Below are the maximum shift of a host atom, maximum gap near the Fermi level and maximum atomic spin moment of 8 point defects in crystals that contain titanium. All values were calculated with PBEsol in the unnamed plane-wave code.

| crystal | crystal structure | defect | max. shift of a host atom (Å) | max. gap near the Fermi level (eV) | max. spin moment of an atom (μB) |
|---|---|---|---|---|---|
| Ti2ZnCdO6 | R3 | Zn vacancy, cell of 39 atoms | 0.2 | 3.104 | 0.11 |
| ZrHf2TiO8 | P-42m | Hf vacancy, cell of 47 atoms | 0.3 | 3.099 | 0.27 |
| SrTiO3 | P4/mmm | Ti vacancy, +1.5% biaxial strain in the (001) plane, cell of 29 atoms | 0.2 | 2.373 | 0.39 |
| ZrTi3O8 | P2/m | O vacancy (site 2 of 4), cell of 47 atoms | 0.3 | 2.227 | 0.17 |
| TiO2 | I4_1/amd | Ti vacancy, cell of 29 atoms | 0.4 | 2.122 | 0.46 |
| ZrTiPb2O6 | Pmm2 | Ti-on-Pb antisite, cell of 30 atoms | 0.7 | 2.073 | 0.69 |
| Ba4Ti2PtO10 | Cmce | Ti vacancy, cell of 33 atoms | 0.5 | 1.890 | 0.62 |
| TiNiO3 | R-3 | O vacancy, cell of 39 atoms | 0.3 | 0.550 | 1.45 |

The largest maximum atomic spin moment belongs to the O vacancy in TiNiO3, at 1.45 μB, while the Zn vacancy in Ti2ZnCdO6 has the smallest, at 0.11 μB. The maximum gap near the Fermi level and the maximum atomic spin moment tend to move in opposite directions: a larger maximum gap near the Fermi level usually goes with a smaller maximum atomic spin moment. An exception is the Hf vacancy in ZrHf2TiO8, whose maximum gap near the Fermi level of 3.099 eV is larger than that of the O vacancy in ZrTi3O8 (2.227 eV), while its maximum atomic spin moment, 0.27 μB, is larger than that of the O vacancy in ZrTi3O8, 0.17 μB.